The following table holds calculated electron affinity, mean nearest-neighbour distance, minimum direct gap and ionisation energy for 11 films that contain tellurium. We run all calculations with PBEsol in VASP.

```
crystal           crystal structure    film  electron affinity (eV)  mean nearest-neighbour distance (Å)  minimum direct gap (eV)  ionisation energy (eV)
Bi3SbTe4Se2(010)                 Cm   6.4 Å                    4.71                                 2.77                     0.38                   5.046
LaAlTe3(100)                  I-4m2   8.8 Å                    5.14                                 2.74                     0.46                   5.606
Te5Se(100)                       C2  11.8 Å                    4.49                                 2.74                     0.68                   5.066
Te8Se(100)                       C2   7.4 Å                    4.09                                 2.76                     0.85                   4.851
YInTeSe(11-20)                  R3m   8.4 Å                    3.33                                 2.86                     1.18                   4.153
BiSbTe2S(010)                    Cm   4.2 Å                    3.68                                 2.64                     1.22                   4.880
MgHgTe2(11-20)                  R3m   6.9 Å                    3.98                                 2.76                     1.28                   5.262
GeSnTeS(11-20)                  R3m   4.1 Å                    3.84                                 2.56                     1.30                   4.849
Na2Te(311)             antifluorite   8.7 Å                    2.54                                 2.93                     1.38                   3.889
Zn5TeSeS3(100)                 Imm2   5.9 Å                    3.76                                 2.34                     1.46                   5.110
MgZnTe2(11-20)                 P3m1   8.8 Å                    3.38                                 2.63                     2.24                   5.618
```

As a rule, where the electron affinity is larger, the minimum direct gap is smaller. Compare GeSnTeS(11-20) with YInTeSe(11-20): GeSnTeS(11-20) has the larger electron affinity, 3.84 eV against 3.33 eV, while its minimum direct gap of 1.30 eV is larger than the 1.18 eV of YInTeSe(11-20). The tendency also fails for MgZnTe2(11-20) and Na2Te(311). MgZnTe2(11-20) reaches a larger electron affinity than Na2Te(311), 3.38 eV against 2.54 eV, and still ends up with a larger minimum direct gap: 2.24 eV compared with 1.38 eV. YInTeSe(11-20) and MgZnTe2(11-20) show that a similar electron affinity (3.33 eV and 3.38 eV) can go with clearly different minimum direct gaps (1.18 eV and 2.24 eV).